**Calculated distance to the site's neighbours and change in volume per atom of indium-doped crystals**

Here are 15 indium-doped crystals, each with its distance to the site's neighbours and change in volume per atom as calculated using CHGNet 0.3.0 in the chgnet package.

| crystal | crystal structure | defect | mean distance to neighbours (Å) | change in volume (%) |
|---|---|---|---|---|
| PbTe | rock salt | In-doped, cell of 32 atoms | 3.1654 | -0.827 |
| Si11Sn | P-4m2 | In-doped, cell of 48 atoms | 2.5986 | -0.129 |
| SnPb4Te5 | R-3m | In-doped, cell of 30 atoms | 3.3312 | 0.249 |
| Mg2ZnCd2HgTe6 | C2 | In-doped, cell of 36 atoms | 2.8764 | 0.395 |
| CdH2O2 | Cm | In-doped, cell of 30 atoms | 2.2220 | 0.465 |
| Al2CdSe4 | I4_1/amd | In-doped, cell of 28 atoms | 2.6520 | 0.735 |
| Zr3GeO8 | I-42m | In-doped, cell of 24 atoms | 2.2795 | 0.826 |
| GaP | zinc blende | In-doped, cell of 32 atoms | 2.5380 | 1.303 |
| CaAl2Si2 | P-3m1 | In-doped, cell of 30 atoms | 2.7560 | 1.776 |
| ZnS | zinc blende | In-doped, cell of 32 atoms | 2.4715 | 1.932 |
| PdS | P4_2/m | In-doped, cell of 32 atoms | 2.6119 | 2.422 |
| IrO2 | Pa-3 | In-doped, cell of 24 atoms | 2.1739 | 2.499 |
| Ge3Sn3N8 | R-3m | In-doped, cell of 28 atoms | 2.1237 | 2.626 |
| MgZnF4 | Cmmm | In-doped, cell of 24 atoms | 2.1324 | 3.966 |
| SiGeN2O | Cm | In-doped, cell of 30 atoms | 2.0755 | 5.558 |

The change in volume per atom and the distance to the site's neighbours pull in opposite directions for most of these crystals, a larger change in volume per atom generally coming with a smaller distance to the site's neighbours. The comparison of In-doped PdS with In-doped CdH2O2 goes against the trend. With 2.422 % to 0.465 %, In-doped PdS has the larger change in volume per atom, but with 2.6119 Å to 2.2220 Å, its distance to the site's neighbours is the larger of the two. Averaged over the 3 crystals that contain tellurium, the change in volume per atom is -0.061 %. For the others, it is 1.998 %. For change in volume per atom, In-doped SiGeN2O sits at the upper end of the table with 5.558 % and In-doped PbTe at the lower end with -0.827 %.